Table: density and mean nearest-neighbour distance, crystals of space group Pmm2 that contain molybdenum

Calculated density and mean nearest-neighbour distance for 8 crystals of space group Pmm2 that contain molybdenum (WC, SIESTA). Unlike the other columns, the mean atomic mass follows from the formula alone.

```
crystal     density (g/cm³)  mean nearest-neighbour distance (Å)  mean atomic mass (u)
NbW2MoC4             11.833                                 2.19                  75.6
TiNbMo2Si4            6.237                                 2.60                  55.6
ReMoO6                5.797                                 1.86                  47.3
W3MoO12               6.261                                 1.83                  52.5
Nb2WMo               11.686                                 2.76                 116.4
WMoO6                 5.558                                 1.83                  47.0
CrW2MoO12             5.377                                 1.76                  44.2
CrW2MoC4             11.872                                 2.13                  70.5
```

CrW2MoC4 has the highest density, at 11.872 g/cm³. CrW2MoO12 has the lowest, at 5.377 g/cm³. On the whole, crystals with a higher density also have a higher mean atomic mass, though not without exception.

Compare CrW2MoC4 with Nb2WMo: CrW2MoC4 has the higher density (11.872 g/cm³ against 11.686 g/cm³) but the lower mean atomic mass (70.5 u against 116.4 u). Density in g/cm³ is 1.6605 times the ratio of mean atomic mass (u) to volume per atom (Å³). For the 4 entries that contain oxygen, the mean density comes to 5.748 g/cm³, against 10.407 g/cm³ for the others. Although Nb2WMo and CrW2MoC4 are close in density, at 11.686 g/cm³ and 11.872 g/cm³, their mean atomic masses of 116.4 u and 70.5 u are well apart.